The following 9 crystals that contain tantalum are listed with their minimum direct gap and formation energy, as calculated in GPAW with r2SCAN.

| crystal | minimum direct gap (eV) | formation energy (eV/atom) |
|---|---|---|
| TaCu3Se4 (I-42m) | 0.76 | -0.45 |
| Ta3NbN4 (C2) | 0.94 | -1.29 |
| YTaNi2Sn2 (R3m) | 0.97 | -0.54 |
| YTaS4 (C2/c) | 1.01 | -1.61 |
| Na2TaNbS6 (R3) | 1.32 | -1.13 |
| Ba2ScTaO6 (Amm2) | 2.12 | -3.42 |
| ScTaO4 (I4_1md) | 4.01 | -3.45 |
| Lu2TaNbO8 (P2) | 4.14 | -3.48 |
| LaYTa2O8 (C2) | 4.71 | -3.52 |

Of the crystals listed, LaYTa2O8 has the largest minimum direct gap and TaCu3Se4 the smallest. In most cases, the larger the minimum direct gap, the lower the formation energy.

Compare YTaNi2Sn2 and Ta3NbN4: minimum direct gap 0.97 eV against 0.94 eV, formation energy -0.54 eV/atom against -1.29 eV/atom. Here the larger minimum direct gap comes with a formation energy that is higher. Mean minimum direct gap: 3.75 eV for the 4 crystals that contain oxygen, 1.00 eV for the rest.